This table covers 10 crystals that contain oxygen. The columns give band gaps, calculated with PW91 in GPAW. The structures used here come from a relaxation with r2SCAN. That step came first. No calculation is needed for the mean atomic mass. The formula gives it. The band gaps here come from PW91. Such band gaps are usually smaller than measured ones.

| crystal | structure | mean atomic mass (u) | band gap (eV) |
|---|---|---|---|
| NbCuO3 | R-3c | 41 | 0.34 |
| WO3 | P4/ncc | 58 | 1.12 |
| LuNbO4 | P-4m2 | 55 | 1.43 |
| KCdCO3F | P-6m2 | 33 | 1.99 |
| Ta2O5 | Cmmm | 63 | 2.20 |
| LaAl2BiO6 | I-42m | 50 | 2.58 |
| Si3GeO8 | P3 | 24 | 4.86 |
| SiO2 | P6_222 | 20 | 5.78 |
| SiO2 | P4_12_12 | 20 | 5.80 |
| AlPO4 | I-4 | 20 | 6.28 |

Sorted by band gap, the crystals show a mostly falling mean atomic mass. A crystal with a larger band gap usually has a lower mean atomic mass. Ta2O5 does not follow this. Its band gap is larger than that of NbCuO3, 2.20 eV against 0.34 eV. Yet its mean atomic mass is higher: 63 u against 41 u.